The table lists the volume per atom and minimum direct gap of 12 crystals of three elements, calculated with PBE+D3 in Quantum ESPRESSO. The mean atomic mass follows from the formula alone and does not depend on the calculations.

<table>
<tr><th>crystal</th><th>structure</th><th>mean atomic mass (u)</th><th>volume per atom (Å³)</th><th>minimum direct gap (eV)</th></tr>
<tr><td>CaCO3</td><td>R-3c</td><td>20.02</td><td>12.469</td><td>5.154</td></tr>
<tr><td>InBN2</td><td>P-4m2</td><td>38.41</td><td>10.021</td><td>0.739</td></tr>
<tr><td>Cd4HgTe5</td><td>Imm2</td><td>128.82</td><td>35.027</td><td>0.345</td></tr>
<tr><td>MgZnTe2</td><td>P-4m2</td><td>86.22</td><td>30.765</td><td>1.621</td></tr>
<tr><td>BaLiH3</td><td>cubic perovskite</td><td>29.46</td><td>12.482</td><td>2.676</td></tr>
<tr><td>MgCO3</td><td>R-3c</td><td>16.86</td><td>9.501</td><td>5.672</td></tr>
<tr><td>ZnPb3O4</td><td>P4mm</td><td>93.87</td><td>18.538</td><td>1.818</td></tr>
<tr><td>SiSnC2</td><td>P-4m2</td><td>42.70</td><td>13.033</td><td>2.055</td></tr>
<tr><td>Zn2AsI</td><td>P3m1</td><td>83.15</td><td>27.480</td><td>0.268</td></tr>
<tr><td>Zn4HgTe5</td><td>Imm2</td><td>110.01</td><td>29.706</td><td>0.676</td></tr>
<tr><td>MgIn2O4</td><td>spinel</td><td>45.42</td><td>12.992</td><td>1.943</td></tr>
<tr><td>AlB3As4</td><td>Pmm2</td><td>44.89</td><td>20.164</td><td>0.633</td></tr>
</table>

The largest minimum direct gap in the set belongs to MgCO3, at 5.672 eV, while Zn2AsI has the smallest minimum direct gap, at 0.268 eV. A larger minimum direct gap is, in most cases, accompanied by a smaller volume per atom. Compared with InBN2, SiSnC2 has a larger minimum direct gap (2.055 eV against 0.739 eV) but a larger volume per atom (13.033 Å³ against 10.021 Å³), contrary to the trend.